We calculate the work function and density of states near the Fermi level of 9 films that contain gold with PBE, using SIESTA, and collect the values in the table below. The crystal structures come from an earlier relaxation with PBEsol.

```json
[
  {"crystal": "MnAu2(110)", "crystal structure": "I4/mmm", "film": "11.8 Å", "work function (eV)": 4.55, "DOS within 0.2 eV of the Fermi level (states/eV per atom)": 0.4},
  {"crystal": "Li2Mg3Au(10-10)", "crystal structure": "P-3m1", "film": "8.0 Å", "work function (eV)": 2.77, "DOS within 0.2 eV of the Fermi level (states/eV per atom)": 0.4},
  {"crystal": "ZrHfAu4(100)", "crystal structure": "C2/m", "film": "8.7 Å", "work function (eV)": 4.70, "DOS within 0.2 eV of the Fermi level (states/eV per atom)": 0.8},
  {"crystal": "Tl2Au(101)", "crystal structure": "I4/mcm", "film": "8.9 Å", "work function (eV)": 3.56, "DOS within 0.2 eV of the Fermi level (states/eV per atom)": 0.4},
  {"crystal": "Mn3AuPd2(010)", "crystal structure": "Cmmm", "film": "18.1 Å", "work function (eV)": 4.10, "DOS within 0.2 eV of the Fermi level (states/eV per atom)": 0.6},
  {"crystal": "AuPd3(111)", "crystal structure": "Cu3Au type", "film": "4.5 Å", "work function (eV)": 5.35, "DOS within 0.2 eV of the Fermi level (states/eV per atom)": 1.6},
  {"crystal": "Ni3Au2(10-11)", "crystal structure": "R-3m", "film": "9.4 Å", "work function (eV)": 4.88, "DOS within 0.2 eV of the Fermi level (states/eV per atom)": 1.4},
  {"crystal": "CuAu(110)", "crystal structure": "P4/mmm", "film": "8.0 Å", "work function (eV)": 4.85, "DOS within 0.2 eV of the Fermi level (states/eV per atom)": 0.3},
  {"crystal": "AuPd2(111)", "crystal structure": "–", "film": "13 Å, Au at the surface", "work function (eV)": 5.28, "DOS within 0.2 eV of the Fermi level (states/eV per atom)": 1.3}
]
```

The density of states near the Fermi level ranges from 0.3 states/eV per atom for CuAu(110) to 1.6 states/eV per atom for AuPd3(111). The table shows a general tendency for the density of states near the Fermi level to increase along with the work function, although not in every case. The tendency does not hold for CuAu(110) and Mn3AuPd2(010). With 4.85 eV against 4.10 eV, CuAu(110) has the larger work function, yet its density of states near the Fermi level is lower: 0.3 states/eV per atom against 0.6 states/eV per atom.